## Crystals that contain strontium: volume per atom and band gap

For 10 crystals that contain strontium, the volume per atom and band gap below were calculated with PBEsol using the unnamed code.

| crystal | volume per atom (Å³) | band gap (eV) |
|---|---|---|
| SrMg2O3 (Immm) | 12.1 | 3.299 |
| Sr2NbInO6 (Fm-3m) | 13.5 | 3.726 |
| BaSrZrSnO6 (P4/nmm) | 14.0 | 4.354 |
| SrYCoO4 (I4mm) | 11.6 | 0.000 |
| SrCaHf2O6 (P4/mmm) | 13.7 | 3.687 |
| Sr3Bi2O8 (R-3m) | 16.7 | 1.183 |
| SrCaO2 (P4/mmm) | 15.3 | 3.232 |
| Sr2CaMgCu4Sb4 (C2/m) | 22.8 | 0.000 |
| SrPd4O8 (R-3m) | 14.8 | 0.000 |
| SrMn2BiO6 (I4mm) | 11.4 | 0.000 |

In this table, the volume per atom does not follow the band gap in any clear way.